**Calculated maximum atomic spin moment and maximum gap near the Fermi level of point defects in crystals that contain yttrium**

For 9 point defects in crystals that contain yttrium we computed the maximum atomic spin moment and maximum gap near the Fermi level at the SCAN level in VASP. The results are given in the following table. The geometries come from an earlier relaxation with PBEsol.

```
crystal,crystal structure,defect,max. spin moment of an atom (μB),max. gap near the Fermi level (eV)
YNbGe2O8,I-4,"In-doped, cell of 24 atoms",0.139,3.3
Y2ScAlO6,P-6m2,"Li interstitial, cell of 31 atoms",0.190,3.3
Y2Ge2O7,C2/m,"Ca-doped, cell of 33 atoms",0.234,4.4
YAl7N8,Cmmm,6.25% C,0.288,3.1
LaYH2O4,Pm,"H interstitial, cell of 33 atoms",0.294,2.6
La4Y2O9,C2/m,"Y vacancy, cell of 29 atoms",0.538,3.3
YNbO4,P2/c,"Nb vacancy, cell of 23 atoms",0.800,1.7
Y2Si2O7,C2/m,"Si vacancy, cell of 32 atoms",0.818,2.3
YScNb2O8,P2,"Nb vacancy (4-fold site), cell of 23 atoms",0.918,1.9
```

As a rule of thumb for this table, the larger the maximum gap near the Fermi level, the smaller the maximum atomic spin moment, although the trend is not strict. For Ca-doped Y2Ge2O7 against In-doped YNbGe2O8 it works the other way: the larger maximum gap near the Fermi level belongs to Ca-doped Y2Ge2O7 (4.4 eV against 3.3 eV), but the maximum atomic spin moment of Ca-doped Y2Ge2O7 is larger (0.234 μB against 0.139 μB). The same happens with the Y vacancy in La4Y2O9 and YAl7N8 with 6.25% C. The maximum gap near the Fermi level of the Y vacancy in La4Y2O9, at 3.3 eV, is larger than the 3.1 eV of YAl7N8 with 6.25% C, but the maximum atomic spin moment of the Y vacancy in La4Y2O9 is larger, at 0.538 μB against 0.288 μB. For the maximum atomic spin moment, the range runs from 0.139 μB for In-doped YNbGe2O8 up to 0.918 μB for the Nb vacancy in YScNb2O8.